## Computed values: formation energy and density of crystals of space group Pmm2 that contain silicon

This table holds calculated formation energy and density for 6 crystals of space group Pmm2 that contain silicon. The method was r2SCAN, run in VASP. Some of these crystals exist only on paper. Calculations of this kind do not show which can be made.

| crystal | formation energy (eV/atom) | density (g/cm³) |
|---|---|---|
| Si2Ge3Pb2C | 0.358 | 6.310 |
| SiGe7 | 0.004 | 4.951 |
| CoNiSiGe | -0.173 | 7.626 |
| TiTaV2Si4 | -0.326 | 6.484 |
| Ti2TaMoSi4 | -0.351 | 6.732 |
| ZrTi2NbSi8 | -0.526 | 4.657 |

Here the density does not follow the formation energy in any clear pattern.